## Calculated change in volume per atom and distance to the site's neighbours of point defects in crystals that contain molybdenum

We have now completed PET-MAD-S 1.6 calculations in UPET for 11 point defects in crystals that contain molybdenum, and the table below gives the resulting change in volume per atom and distance to the site's neighbours for each of them.

| crystal | crystal structure | defect | change in volume (%) | mean distance to neighbours (Å) |
|---|---|---|---|---|
| Zr2Mo2SiC3 | P6_3mc | 25% Sc | −0.57 | 2.330 |
| Mo3Sb7 | Im-3m | 7.14% Cd | −0.20 | 3.005 |
| GaMo3 | Pm-3n | 12.5% Zn | −0.19 | 2.764 |
| HfMo2 | cubic Laves | 12.5% Sc | 0.14 | 3.161 |
| NbMo2 | CdI2 type | Hf-doped, cell of 27 atoms | 0.68 | 2.968 |
| MoP | WC type | 25% Se, −0.8% biaxial strain in the (0001) plane | 1.62 | 2.500 |
| MoH | P4_2/mmc | 6.25% F | 2.77 | 2.130 |
| TaMo5 | Cmmm | 10% Pb | 3.49 | 2.829 |
| MoSi2 | P6_222 | Sn-doped, cell of 27 atoms | 4.08 | 2.746 |
| MoSi | P2_13 | 12.5% Bi | 5.75 | 2.902 |
| W6MoN7 | P-6m2 | 14.3% Cl | 9.32 | 2.681 |

Among these crystals, W6MoN7 with 14.3% Cl has the largest change in volume per atom, at 9.32 %, while Zr2Mo2SiC3 with 25% Sc has the smallest, at −0.57 %. As far as this table shows, the distance to the site's neighbours and the change in volume per atom vary independently of each other. Although the distance to the site's neighbours of GaMo3 with 12.5% Zn (2.764 Å) is very close to that of Sn-doped MoSi2 (2.746 Å), the two differ clearly in change in volume per atom, with −0.19 % against 4.08 %.